Calculations with PET-OMat-S in UPET 0.3.1 gave longitudinal speed of sound, Debye temperature and shear modulus for 10 crystals that contain tungsten. The table collects the results.

| crystal | structure | longitudinal speed of sound (km/s) | elastic Debye temperature (K) | shear modulus (GPa) |
|---|---|---|---|---|
| VWN2 | Pmma | 7.514 | 696.32 | 229.67 |
| NbCrWSi6 | I4mm | 7.451 | 630.80 | 141.93 |
| WMoSi2Ge2 | C2/m | 6.288 | 520.42 | 139.03 |
| NbW2Mo | P4mm | 5.266 | 353.22 | 101.74 |
| Pt4W | I4/m | 4.350 | 289.55 | 96.41 |
| CrFe10W | Cm | 5.084 | 455.83 | 94.89 |
| WN | wurtzite | 5.546 | 379.18 | 91.92 |
| Cu2WSnO6 | R-3 | 6.081 | 475.26 | 79.01 |
| TaWO5 | Amm2 | 6.345 | 436.84 | 74.28 |
| Ti2AlW | P4/mmm | 5.464 | 393.29 | 70.51 |

The longitudinal speed of sound ranges from 4.350 km/s for Pt4W to 7.514 km/s for VWN2. A higher longitudinal speed of sound mostly goes with a higher Debye temperature. This is a tendency, not a strict rule. One exception is WN. Its longitudinal speed of sound of 5.546 km/s exceeds the 5.084 km/s of CrFe10W. Its Debye temperature, 379.18 K, is nevertheless lower than the 455.83 K of CrFe10W.